Crystals that contain thallium: formation energy and volume per atom

The formation energy and volume per atom shown for the following 9 crystals that contain thallium were obtained by calculation, with PET-MAD-S 1.6 as the method and UPET 0.3.1 as the code.

| crystal | structure | formation energy (eV/atom) | volume per atom (Å³) |
|---|---|---|---|
| Ba2NaTlI6 | P4/mmm | −1.5538 | 59.243 |
| ScTlSe2 | R-3m | −1.4799 | 26.206 |
| TlPbBr3 | Pnma | −1.1736 | 33.949 |
| Tl2BrCl | P4mm | −1.1400 | 30.218 |
| GaInTl2Se4 | I-42m | −0.6869 | 27.795 |
| Na2Tl2PBr | P4mm | −0.5844 | 29.652 |
| NaTl | Fd-3m | −0.1862 | 26.271 |
| AlTlAs2 | P4/mmm | 0.0550 | 22.474 |
| AlTl4AgH8 | Cmmm | 0.3592 | 17.556 |

The formation energy is highest for AlTl4AgH8 and lowest for Ba2NaTlI6, with values of 0.3592 eV/atom and −1.5538 eV/atom. In most cases, a crystal whose formation energy is higher has a smaller volume per atom. Compare Na2Tl2PBr with ScTlSe2: the formation energy is −0.5844 eV/atom for Na2Tl2PBr and −1.4799 eV/atom for ScTlSe2, so Na2Tl2PBr has the higher formation energy. Its volume per atom, however, is larger, 29.652 Å³ against 26.206 Å³.

The calculations do not settle whether these crystals can all be made, and some are purely hypothetical.